Calculated distance to the site's neighbours, maximum gap near the Fermi level and change in volume per atom of point defects in crystals that contain yttrium

We calculated the distance to the site's neighbours, maximum gap near the Fermi level and change in volume per atom of 11 point defects in crystals that contain yttrium with PBEsol in Quantum ESPRESSO. The table collects the results.

```
crystal	crystal structure	defect	mean distance to neighbours (Å)	max. gap near the Fermi level (eV)	change in volume (%)
YScInN3	Cm	S-doped, cell of 24 atoms	2.52	0.94	4.14
Y3Au3Sb4	I-43d	8.33% Hg	2.96	0.52	0.63
YSc2InN4	Pmm2	12.5% C, +2% biaxial strain in the (001) plane	2.35	0.24	0.57
YInN2	P-3m1	5.56% O	2.43	0.76	0.08
Y2HSe2I	Pmm2	Br-doped, cell of 24 atoms	2.97	0.22	0.07
YSc2AlN4	C2	25% Ge	2.17	0.26	-0.02
LaYO3	P3m1	25% Zr	2.06	2.96	-0.43
YAl2InN4	P3m1	Si-doped, +3% biaxial strain in the (0001) plane, cell of 32 atoms	1.84	1.09	-0.75
YSc2In2N5	R3m	16.7% Ti	2.16	1.06	-0.89
YSc3InN5	I4mm	Mg-doped, cell of 50 atoms	2.29	0.30	-1.30
YTaO4	P2_1	Hf-doped, cell of 24 atoms	2.16	3.42	-1.54
```

Hf-doped YTaO4 has the largest maximum gap near the Fermi level in the table (3.42 eV), and Br-doped Y2HSe2I has the smallest maximum gap near the Fermi level (0.22 eV). Crystals with a larger maximum gap near the Fermi level tend to have a smaller distance to the site's neighbours. S-doped YScInN3 runs against this tendency: its maximum gap near the Fermi level is larger than that of YSc2AlN4 with 25% Ge (0.94 eV vs. 0.26 eV), but its distance to the site's neighbours is larger (2.52 Å vs. 2.17 Å). Crystals that contain nitrogen (7 in the table) average 0.66 eV in maximum gap near the Fermi level, the others 1.78 eV.